### Calculated ionisation energy, band gap and electron affinity of films that contain chlorine

Each row gives the calculated ionisation energy, band gap and electron affinity for one of 14 films that contain chlorine. The calculations used HSE06@PBE, run in GPAW. The structures used here are those obtained by relaxation with PBEsol.

```
crystal          crystal structure    film  ionisation energy (eV)  band gap (eV)  electron affinity (eV)
LiInAsCl(11-20)                R3m   6.3 Å                    5.52          1.780                   3.744
Ca2SbCl(11-20)                P3m1   4.6 Å                    4.49          2.028                   2.458
AgCl(10-10)               wurtzite  14.5 Å                    7.49          2.752                   4.734
NaAgCl2(110)                P4/mmm   5.5 Å                    6.48          3.279                   3.199
CsTlICl(110)                  P4mm  10.2 Å                    5.29          3.414                   1.874
Cs2TeCl6(111)                Fm-3m  18.1 Å                    6.55          3.477                   3.074
LiAgCl2(10-10)                R-3m   5.4 Å                    7.10          3.986                   3.119
Cs2SnCl6(110)                Fm-3m   3.7 Å                    8.04          4.543                   3.498
Cs5RbCl6(10-10)              P-3m1   4.2 Å                    5.92          4.785                   1.139
K2BrCl(11-20)                 R-3m   9.0 Å                    6.58          5.225                   1.359
NaLiCl2(11-20)                R-3m  11.3 Å                    7.46          6.026                   1.437
RbK2Cl3(110)                I4/mmm   9.5 Å                    7.15          6.146                   1.005
NaCl(001)                rock salt  14.0 Å                    7.72          6.379                   1.345
SrCl2(010)                    Pnnm  10.0 Å                    8.54          6.419                   2.125
```

SrCl2(010) shows the highest ionisation energy of the set, 8.54 eV, and Ca2SbCl(11-20) the lowest, 4.49 eV. Where the ionisation energy is higher, the band gap is mostly larger too. Compare AgCl(10-10) and Cs5RbCl6(10-10). The ionisation energy is higher for AgCl(10-10) (7.49 eV) than for Cs5RbCl6(10-10) (5.92 eV), while the band gap is smaller for AgCl(10-10) (2.752 eV) than for Cs5RbCl6(10-10) (4.785 eV). AgCl(10-10) and NaLiCl2(11-20) are close in ionisation energy, at 7.49 eV and 7.46 eV, yet well apart in band gap, at 2.752 eV and 6.026 eV.